The table below lists outward shift of the neighbours and maximum shift of a host atom for 11 antimony vacancies. All values were calculated at the PBE level with VASP.

| crystal | crystal structure | defect | mean outward shift of neighbours (Å) | max. shift of a host atom (Å) |
|---|---|---|---|---|
| AlB4Sb5 | Imm2 | Sb vacancy (next to 3 B), cell of 29 atoms | -0.097 | 2.81 |
| BiSbTe2Se | – | Sb vacancy (next to 6 Te), sheet, cell of 19 atoms | -0.453 | 2.43 |
| GaInSb2 | P-4m2 | Sb vacancy, cell of 31 atoms | -0.085 | 0.71 |
| GaSb | zinc blende | Sb vacancy, cell of 31 atoms | -0.154 | 0.66 |
| InAlSb2 | R3m | Sb vacancy (next to 1 Al and 3 In), cell of 27 atoms | -0.328 | 0.64 |
| AlGa4Sb5 | R3m | Sb vacancy (site 5 of 5), cell of 29 atoms | -0.318 | 0.61 |
| BaSrSb4O12 | P2/m | Sb vacancy (site 2 of 2), cell of 35 atoms | 0.147 | 0.55 |
| Na3Sb | P6_3/mmc | Sb vacancy, cell of 23 atoms | 0.066 | 0.45 |
| GeSb4Te4 | P-3m1 | Sb vacancy (3-fold site), cell of 35 atoms | -0.034 | 0.33 |
| TaCoSb | half-Heusler | Sb vacancy, cell of 23 atoms | 0.055 | 0.22 |
| RuSb2 | Pnnm | Sb vacancy, −2.4% biaxial strain in the (001) plane, cell of 23 atoms | 0.139 | 0.22 |

The outward shift of the neighbours and the maximum shift of a host atom broadly move in opposite directions: a larger outward shift of the neighbours usually comes with a smaller maximum shift of a host atom. A counterexample is the Sb vacancy in AlB4Sb5 against the Sb vacancy in InAlSb2: its outward shift of the neighbours is larger (-0.097 Å against -0.328 Å), but its maximum shift of a host atom of 2.81 Å is larger than the 0.64 Å of the Sb vacancy in InAlSb2.

One more exception is given by the Sb vacancy in GaInSb2 and the Sb vacancy in AlGa4Sb5. Although the outward shift of the neighbours of the Sb vacancy in GaInSb2 is larger (-0.085 Å compared with -0.318 Å), the maximum shift of a host atom of the Sb vacancy in GaInSb2 is larger (0.71 Å compared with 0.61 Å). The mean outward shift of the neighbours is -0.248 Å over the 3 crystals that contain aluminium and -0.040 Å over all other entries. Of the crystals listed, the Sb vacancy in BaSrSb4O12 has the largest outward shift of the neighbours, at 0.147 Å, and the Sb vacancy in BiSbTe2Se the smallest, at -0.453 Å.